## The surface energy, work function, density of states near the Fermi level and mean nearest-neighbour distance of films that contain tungsten

The table below gives the surface energy, work function, density of states near the Fermi level and mean nearest-neighbour distance of 8 films that contain tungsten. All values come from PBEsol calculations carried out in GPAW 26.7.0.

| crystal | crystal structure | film | surface energy (J/m²) | work function (eV) | DOS within 0.2 eV of the Fermi level (states/eV per atom) | mean nearest-neighbour distance (Å) |
|---|---|---|---|---|---|---|
| CuW(100) | P4/nmm | 6.4 Å | 2.7 | 4.0 | 0.602 | 2.458 |
| NbWSi2Ge2(010) | Cm | 8.2 Å | 2.5 | 4.7 | 0.605 | 2.591 |
| WAs2(100) | C2/m | 7.9 Å | 1.4 | 4.7 | 0.638 | 2.557 |
| WGe2(001) | I4/mmm | 8.2 Å | 1.8 | 4.6 | 0.656 | 2.667 |
| WMoGe2(10-10) | P-3m1 | 10.9 Å | 1.9 | 4.5 | 0.705 | 2.510 |
| WMo2C3(010) | Cm | 4.3 Å | 3.9 | 4.4 | 0.717 | 2.066 |
| W3Mo(010) | Immm | 6.7 Å | 3.5 | 4.9 | 0.803 | 2.666 |
| WMo2(0001) | CdI2 type | 5.4 Å | 3.5 | 4.0 | 1.148 | 2.529 |

For the mean nearest-neighbour distance, WGe2(001) marks the upper end of the table at 2.667 Å, and WMo2C3(010) marks the lower end at 2.066 Å. The mean nearest-neighbour distance and the work function largely move together: where the mean nearest-neighbour distance is larger, the work function is usually larger too. Compare WGe2(001) with NbWSi2Ge2(010). The mean nearest-neighbour distance of WGe2(001) is larger (2.667 Å against 2.591 Å), while its work function is smaller (4.6 eV against 4.7 eV).